**Crystals that contain tin: calculated mean nearest-neighbour distance, minimum optical phonon frequency and formation energy**

We calculated mean nearest-neighbour distance, minimum optical phonon frequency and formation energy for 19 crystals that contain tin. The method was PET-OMat-S, and the program was UPET 0.3.1. Unlike the other columns, the mean atomic mass follows from the formula and was not calculated.

\begin{tabular}{lrrrr}
\hline
crystal & mean atomic mass (u) & mean nearest-neighbour distance (Å) & min. optical phonon at Γ (cm⁻¹) & formation energy (eV/atom) \\
\hline
Si4Ge2Sn3C5 (Cm) & 48.1 & 2.0528 & -85.9 & 0.3866 \\
CuHg2Sn (Heusler) & 145.9 & 3.0751 & -56.1 & 0.2884 \\
Cr3Mo3Sn2 (R32) & 85.2 & 2.5457 & 81.8 & 0.2120 \\
Si5GeSnC5 (P3) & 32.7 & 1.9734 & 139.2 & 0.1024 \\
Ru3Sn2 (R-3m) & 108.1 & 2.7361 & 57.2 & 0.0882 \\
CoCu2Sn (Pmmn) & 76.2 & 2.5837 & 66.6 & 0.0869 \\
Si7Sn (R3m) & 39.4 & 2.3883 & 58.9 & 0.0865 \\
SiGeSn2 (Cm) & 84.5 & 2.5558 & 37.6 & 0.0817 \\
Si6GeSn (R3m) & 45.0 & 2.4202 & 86.7 & 0.0776 \\
Ag2AuSn (P3m1) & 132.9 & 2.9225 & 39.0 & 0.0347 \\
Ag5Sn (R32) & 109.7 & 2.9577 & 61.5 & -0.0226 \\
Ni3Cu3Sn2 (R3m) & 75.5 & 2.5926 & 50.9 & -0.0515 \\
CoNiSn2 (Pnnm) & 88.8 & 2.5951 & 61.0 & -0.1371 \\
Ni2Sn (P6\_3/mmc) & 78.7 & 2.5290 & 33.7 & -0.1554 \\
SnBi2Se4 (I-4m2) & 121.8 & 2.9312 & -79.0 & -0.3023 \\
Nb2SnC (P6\_3/mmc) & 79.1 & 2.4099 & 69.2 & -0.4646 \\
MgSnTe2 (R-3m) & 99.6 & 3.0620 & 55.2 & -0.5417 \\
Hf4Sn2CN (P-3m1) & 122.2 & 2.4619 & 52.6 & -0.9398 \\
K2SnPbBr6 (P4/mmm) & 88.4 & 3.1821 & -52.3 & -1.2972 \\
\hline
\end{tabular}

As a tendency, a larger mean nearest-neighbour distance goes with a higher mean atomic mass. K2SnPbBr6 and Hf4Sn2CN go against the tendency. The mean nearest-neighbour distance is larger for K2SnPbBr6, at 3.1821 Å against 2.4619 Å. Its mean atomic mass is still lower, at 88.4 u against 122.2 u. For the mean nearest-neighbour distance, Si5GeSnC5 marks the low end of the table and K2SnPbBr6 the high end. A similar mean nearest-neighbour distance does not mean a similar mean atomic mass. CuHg2Sn and MgSnTe2 have 3.0751 Å and 3.0620 Å, but 145.9 u and 99.6 u. Imaginary phonon frequencies appear in the table with a negative sign. Where they occur, the structure is not stable in its present form.